## Table of work function and mean nearest-neighbour distance for films that contain arsenic

Below are 6 films that contain arsenic. We calculated their work function and mean nearest-neighbour distance with PBE+D3(BJ), using CP2K 2026.2.

| crystal | crystal structure | film | work function (eV) | mean nearest-neighbour distance (Å) |
|---|---|---|---|---|
| CdSiAs2(11-20) | R3m | 6.1 Å | 4.9 | 2.4269 |
| AlGaBiAs(11-20) | R3m | 6.5 Å | 4.6 | 2.5488 |
| Sn4As3(10-11) | R-3m | 7.0 Å | 4.3 | 2.7746 |
| Sr2Ag2PbAs(11-20) | P-6m2 | 4.7 Å | 3.6 | 2.8876 |
| LaAs(110) | rock salt | 10.9 Å | 3.3 | 3.0104 |
| Ba6SiGe3As2(010) | – | 8 Å, As at the surface | 3.1 | 2.9880 |

Crystals with a larger mean nearest-neighbour distance tend to have a smaller work function. Compare LaAs(110) (mean nearest-neighbour distance 3.0104 Å, work function 3.3 eV) with Ba6SiGe3As2(010) (mean nearest-neighbour distance 2.9880 Å, work function 3.1 eV). LaAs(110) has the larger mean nearest-neighbour distance, yet the larger work function. CdSiAs2(11-20) has the smallest mean nearest-neighbour distance of all entries. LaAs(110) has the largest mean nearest-neighbour distance.